The table holds calculated minimum direct gaps of 8 crystals that contain oxygen. Method: HSE06. Program: VASP. The structures used here come from a relaxation with PBEsol. That step came first. The mean atomic mass follows directly from the formula. It was not calculated.

\begin{tabular}{lrrr}
\hline
crystal & structure & mean atomic mass (u) & minimum direct gap (eV) \\
\hline
TiSi3O8 & C2 & 21.68 & 6.324 \\
LaTaSi2O8 & I-4m2 & 42.00 & 4.788 \\
TaVO5 & P4/nmm & 44.56 & 3.278 \\
KLaZr2O6 & Amm2 & 45.64 & 5.141 \\
GeSb2O6 & R3 & 45.79 & 3.136 \\
BaSrTiSnO6 & F-43m & 48.75 & 4.766 \\
Sr2HfTiO6 & Amm2 & 49.76 & 4.564 \\
PbAsO3 & Fm-3m & 66.02 & 2.102 \\
\hline
\end{tabular}

TiSi3O8 has the largest minimum direct gap in the table, 6.324 eV. The smallest minimum direct gap belongs to PbAsO3, with 2.102 eV. Sorted by minimum direct gap, the crystals show a mostly falling mean atomic mass. A crystal with a larger minimum direct gap usually has a lower mean atomic mass. Compare BaSrTiSnO6 and TaVO5. For BaSrTiSnO6, the minimum direct gap is 4.766 eV, for TaVO5 it is 3.278 eV. So the minimum direct gap of BaSrTiSnO6 is larger. But the mean atomic mass of BaSrTiSnO6, 48.75 u, is higher than that of TaVO5, 44.56 u. A further exception follows. Sr2HfTiO6 has a larger minimum direct gap than GeSb2O6 (4.564 eV against 3.136 eV). Its mean atomic mass is higher (49.76 u against 45.79 u). The mean minimum direct gap is 5.218 eV for the 3 crystals that contain titanium. It is 3.689 eV for the rest.